### Calculated volume per atom and net spin moment per atom for a set of crystals that contain tellurium

The table below gives the volume per atom and net spin moment per atom of 11 crystals that contain tellurium, all calculated with rev-vdW-DF2 in VASP.

\begin{tabular}{lrrr}
\hline
crystal & structure & volume per atom (Å³) & net moment per atom (μB) \\
\hline
FeTe & Cmme & 21.826 & 0.00 \\
Re4Te2Se3S3 & P3m1 & 20.352 & 0.03 \\
TiGe2SbTe5 & P3m1 & 28.142 & 0.11 \\
VWTe3Se & P3m1 & 24.011 & 0.13 \\
V2Mo2Te5Se3 & P3m1 & 23.216 & 0.14 \\
NbReTe4 & P3m1 & 25.945 & 0.14 \\
NbFeTe2Se2 & P2/m & 22.871 & 0.14 \\
VMnTe4 & P-6m2 & 24.985 & 0.52 \\
V2SbTe2 & P6\_3/mmc & 23.306 & 0.56 \\
Cr4Te3Cl4O & Pmm2 & 22.459 & 1.06 \\
FeTe & rock salt & 19.693 & 1.30 \\
\hline
\end{tabular}

The net spin moment per atom is largest for FeTe (rock salt) (1.30 μB) and smallest for FeTe (Cmme) (0.00 μB). Across these crystals, the volume per atom says little about the net spin moment per atom. Averaged over the 4 crystals that contain selenium, the net spin moment per atom is 0.11 μB, against 0.53 μB for the rest. The calculations do not establish that all of these crystals can be made. A few of them exist only on paper.